# A table of birefringence and refractive index for crystals that contain strontium

The table gives calculated birefringence and refractive index for 8 crystals that contain strontium. The calculations were done in VASP at the PBE level.

```
crystal             birefringence, extraordinary less ordinary index  long-wavelength refractive index
BaSrZrTiO6 (F-43m)                                            0.0000                              2.34
Sr2SeS (P4/mmm)                                              -0.0034                              2.22
Sr2LiReO6 (Fm-3m)                                             0.0000                              2.21
BaSrZrHfO6 (I-4)                                              0.0223                              2.15
RbSrLaWO6 (F-43m)                                             0.0000                              2.14
SrHBr (P4/nmm)                                                0.0031                              1.97
Sr4H4BrCl3 (I4mm)                                            -0.0042                              1.90
BaSr3F8 (Pm-3m)                                               0.0000                              1.50
```

The birefringence ranges from -0.0042 for Sr4H4BrCl3 up to 0.0223 for BaSrZrHfO6. The birefringence and the refractive index do not seem to be connected in any clear way here. For the 3 crystals in the table that contain barium, the mean birefringence comes to 0.0074. For all the others it is -0.0009. These results do not tell us if all the crystals can be made in practice. Some of them have only been described on paper.